Calculated values of effective hole mass, minimum direct gap and volume per atom for crystals of three elements

For 13 crystals of three elements, the effective hole mass, minimum direct gap and volume per atom were calculated with rev-vdW-DF2 using CP2K. The results are tabulated below.

| crystal | hole mass (mₑ) | minimum direct gap (eV) | volume per atom (Å³) |
|---|---|---|---|
| SrMg2Sb2 (P-3m1) | 0.19 | 1.20 | 30.97 |
| Mg3HgSe4 (P-43m) | 0.32 | 1.16 | 28.05 |
| Al6Se5S (Cm) | 0.42 | 1.34 | 24.73 |
| Ge8Se7S (Pm) | 0.39 | 0.77 | 24.00 |
| SiGeP2 (R3m) | 0.48 | 1.56 | 23.47 |
| Ge2SeS (Pmc2_1) | 0.43 | 1.23 | 23.11 |
| Al5InP6 (P3m1) | 0.38 | 1.64 | 21.69 |
| ZrHf2S6 (P-3m1) | 0.65 | 1.49 | 21.68 |
| ZrIN (R-3m) | 0.67 | 1.81 | 21.32 |
| AuBS2 (I-42d) | 0.65 | 1.51 | 16.02 |
| PbSb2O6 (P-31m) | 0.70 | 1.97 | 15.54 |
| ZrWO5 (Pm) | 1.84 | 1.08 | 13.57 |
| Ti3GeO8 (Cmmm) | 2.06 | 1.41 | 10.35 |

Crystals with a larger effective hole mass mostly had a smaller volume per atom. Al6Se5S and Al5InP6 went against this tendency. Al6Se5S had the larger effective hole mass (0.42 mₑ against 0.38 mₑ), yet its volume per atom (24.73 Å³) was larger than that of Al5InP6 (21.69 Å³). The effective hole mass was largest for Ti3GeO8, with 2.06 mₑ, and smallest for SrMg2Sb2, with 0.19 mₑ. For the 3 entries that contain oxygen, the mean effective hole mass came to 1.53 mₑ. For the others it came to 0.46 mₑ.